### Crystals that contain vanadium: computed volumes per atom

Calculations with PBEsol in Quantum ESPRESSO were carried out for 9 crystals that contain vanadium, and the resulting volumes per atom are collected in the table. Unlike the other columns, the mean atomic mass is taken from the formula rather than from the calculations.

```
crystal	structure	volume per atom (Å³)	mean atomic mass (u)
Nb5VNi2	P-4m2	15.31	79.11
VMoGe4	P2_1/m	15.17	72.90
NbV4Mo	F-43m	14.28	65.44
NbVO4	I-4m2	11.95	34.64
LiLaV2O7	I-4m2	11.63	32.70
Li2VBiO6	R3	11.00	36.98
NbVN2	P321	10.21	42.97
V2W2B3C	Cm	9.39	64.25
Ti6VC2N5	R3m	9.33	30.87
```

In terms of volume per atom, Nb5VNi2 comes out on top with 15.31 Å³, and Ti6VC2N5 at the bottom with 9.33 Å³. Volume per atom and mean atomic mass follow each other loosely: the crystals with a larger volume per atom are mostly those with a higher mean atomic mass.

An exception is found for NbVO4 and V2W2B3C: NbVO4 has the larger volume per atom of the two (11.95 Å³ against 9.39 Å³), yet its mean atomic mass is lower (34.64 u against 64.25 u). A pair with nearly identical volume per atom is V2W2B3C and Ti6VC2N5, at 9.39 Å³ and 9.33 Å³. Their values of mean atomic mass, 64.25 u and 30.87 u, are quite different.